## Results for crystals of space group I-4m2: volume per atom and formation energy

Below are volume per atom and formation energy for 7 crystals of space group I-4m2. These are calculated values, obtained with r2SCAN in the unnamed plane-wave code. The mean atomic mass needs no calculation. It is fixed by the formula.

```
crystal     volume per atom (Å³)  formation energy (eV/atom)  mean atomic mass (u)
VWO4                      10.315                      −2.253                  49.8
GaIn2SbAs2                28.596                      −0.303                  95.2
VCoB2                      8.308                      −0.579                  32.9
Si12Sn3C                  21.143                       0.280                  44.1
Si5C                      16.484                       0.228                  25.4
RbCd2AsSe                 33.786                      −0.571                  92.8
SnC                       16.780                       1.263                  65.4
```

The volume per atom and the mean atomic mass tend to increase together in this table. An exception: Si12Sn3C has a larger volume per atom than VWO4 (21.143 Å³ against 10.315 Å³), yet its mean atomic mass of 44.1 u is lower than the 49.8 u of VWO4. The largest volume per atom is found for RbCd2AsSe, with 33.786 Å³. The smallest is found for VCoB2, with 8.308 Å³. With 16.484 Å³ and 16.780 Å³, the volumes per atom of Si5C and SnC nearly match. Their mean atomic masses, 25.4 u and 65.4 u, do not.